**Surface energy, work function and mean nearest-neighbour distance for a set of films that contain copper**

Here we look at 7 films that contain copper. For each one, the surface energy, work function and mean nearest-neighbour distance were calculated with PBEsol, using the unnamed plane-wave code.

```
crystal,crystal structure,film,surface energy (J/m²),work function (eV),mean nearest-neighbour distance (Å)
NiCuO4(110),Imma,4.0 Å,0.82,6.78,1.8003
MgZnCuO3(11-20),P3m1,6.4 Å,1.03,4.98,1.8766
Al5Ni2Cu3(010),Cm,8.0 Å,1.73,4.79,2.4187
BaCu4As2(10-10),R-3m,4.8 Å,1.03,3.71,2.4845
TiAlCu2(110),Heusler,4.2 Å,1.96,4.42,2.5246
Cu3AuSn4(10-10),P-3m1,10.8 Å,0.89,4.39,2.5767
Cu2AgSn(100),Pmn2_1,8.9 Å,0.93,4.59,2.6454
```

As a rule, crystals with a larger mean nearest-neighbour distance have a smaller work function, though there are exceptions. Compare Cu2AgSn(100) with BaCu4As2(10-10). Although Cu2AgSn(100) has the larger mean nearest-neighbour distance of the two (2.6454 Å and 2.4845 Å), its work function of 4.59 eV is larger than the 3.71 eV of BaCu4As2(10-10). The mean nearest-neighbour distance ranges from 1.8003 Å for NiCuO4(110) up to 2.6454 Å for Cu2AgSn(100).